**Maximum atomic spin moment and maximum gap near the Fermi level of titanium-doped crystals**

The values of maximum atomic spin moment and maximum gap near the Fermi level shown here for 8 titanium-doped crystals were obtained from calculations with PBE, run in GPAW 26.7.0. Before these calculations, all structures were relaxed with PBEsol.

| crystal | crystal structure | defect | max. spin moment of an atom (μB) | max. gap near the Fermi level (eV) |
|---|---|---|---|---|
| GaAlSb2 | R3m | Ti-doped, cell of 28 atoms | 0.69 | 0.47 |
| Al3AsP2 | P3m1 | Ti-doped, cell of 24 atoms | 0.63 | 0.85 |
| Cs2LiGaH4F2 | C2/m | Ti-doped, cell of 40 atoms | 0.69 | 1.07 |
| GaInP2 | R3m | Ti-doped, cell of 28 atoms | 0.56 | 1.14 |
| GaAl3N4 | Pm-3m | Ti-doped, cell of 32 atoms | 0.68 | 2.75 |
| AlGa2InO6 | R3 | Ti-doped, cell of 40 atoms | 0.63 | 3.00 |
| Li2TaNbO6 | R3 | Ti-doped, cell of 40 atoms | 0.07 | 3.37 |
| Al3GaO6 | R3 | Ti-doped, cell of 40 atoms | 0.78 | 4.22 |

The maximum gap near the Fermi level ranges from 0.47 eV for Ti-doped GaAlSb2 to 4.22 eV for Ti-doped Al3GaO6. No clear connection between maximum atomic spin moment and maximum gap near the Fermi level can be seen among these crystals. Of the crystals in the table, 3 contain oxygen. Their mean maximum gap near the Fermi level is 3.53 eV, against 1.26 eV for the others.